**Calculated lattice parameter b, minimum optical phonon frequency and lattice parameter a for crystals of space group Immm that contain copper**

This table gives computed lattice parameter b, minimum optical phonon frequency and lattice parameter a for 6 crystals of space group Immm that contain copper. The calculations used EAM as implemented in LAMMPS. Unlike the other columns, the mean atomic mass comes from the formula.

| crystal | b (Å) | min. optical phonon at Γ (cm⁻¹) | a (Å) | mean atomic mass (u) |
|---|---|---|---|---|
| AlCu2Ag2 | 3.8916 | 55.15 | 2.787 | 74 |
| Co2Cu3 | 3.5776 | 94.94 | 2.533 | 62 |
| Ni2Cu3 | 3.6173 | 92.94 | 2.512 | 62 |
| Co2Ni2Cu | 3.5506 | 103.35 | 2.506 | 60 |
| Fe2NiCu2 | 3.6484 | 72.43 | 2.525 | 59 |
| Co2NiCu2 | 3.5796 | 100.63 | 2.514 | 61 |

- AlCu2Ag2 has the largest lattice parameter b in the table, at 3.8916 Å. Co2Ni2Cu has the smallest, at 3.5506 Å.
- In most cases, the crystals with a larger lattice parameter b have a lower minimum optical phonon frequency.
- Co2NiCu2 and Co2Cu3 form an exception. Co2NiCu2 leads in lattice parameter b, with 3.5796 Å against 3.5776 Å. Its minimum optical phonon frequency is higher nonetheless, with 100.63 cm⁻¹ against 94.94 cm⁻¹.
- We separate the 3 crystals that contain cobalt from the rest. Their mean lattice parameter b is 3.5693 Å, against 3.7191 Å for the others.